### Crystals that contain phosphorus: volume per atom and density of states near the Fermi level

The table lists volume per atom and density of states near the Fermi level for 15 crystals that contain phosphorus, all calculated with PBEsol in the unnamed code.

| crystal | structure | volume per atom (Å³) | DOS within 0.2 eV of the Fermi level (states/eV per atom) |
|---|---|---|---|
| TaNbMoP3 | P-6 | 15.04 | 0.421 |
| GaP | WC type | 17.05 | 0.401 |
| NbAlPC | P3m1 | 15.84 | 0.352 |
| CdCuP | P6_3/mmc | 16.51 | 0.279 |
| SbP3 | Pm | 20.04 | 0.201 |
| FeNiP4 | P2/m | 12.89 | 0.187 |
| WP2 | Cmc2_1 | 14.47 | 0.180 |
| InB2SbP2 | P3m1 | 17.89 | 0.179 |
| Ag5PBr2 | R-3m | 21.58 | 0.179 |
| AlGaPN | R3m | 15.16 | 0.155 |
| GaSbPN | Pm | 18.52 | 0.118 |
| GaIn2As2P5 | R3m | 22.77 | 0.114 |
| AlB2PN2 | Imm2 | 13.08 | 0.096 |
| AlGa3Bi3P | Pmm2 | 28.46 | 0.081 |
| AlGa4P2N3 | R3m | 14.35 | 0.046 |

The highest density of states near the Fermi level in the table belongs to TaNbMoP3 (0.421 states/eV per atom), the lowest density of states near the Fermi level to AlGa4P2N3 (0.046 states/eV per atom). No clear relation between volume per atom and density of states near the Fermi level shows up in this table. A pair worth recording: TaNbMoP3 and AlGaPN, nearly matched in volume per atom (15.04 Å³, 15.16 Å³) but clearly apart in density of states near the Fermi level (0.421 states/eV per atom, 0.155 states/eV per atom). Those that contain nitrogen, 4 in number, average a density of states near the Fermi level of 0.104 states/eV per atom. For the other crystals the mean is 0.234 states/eV per atom.

Calculations of this type leave open whether all these crystals can be made, and a number of them exist only on paper.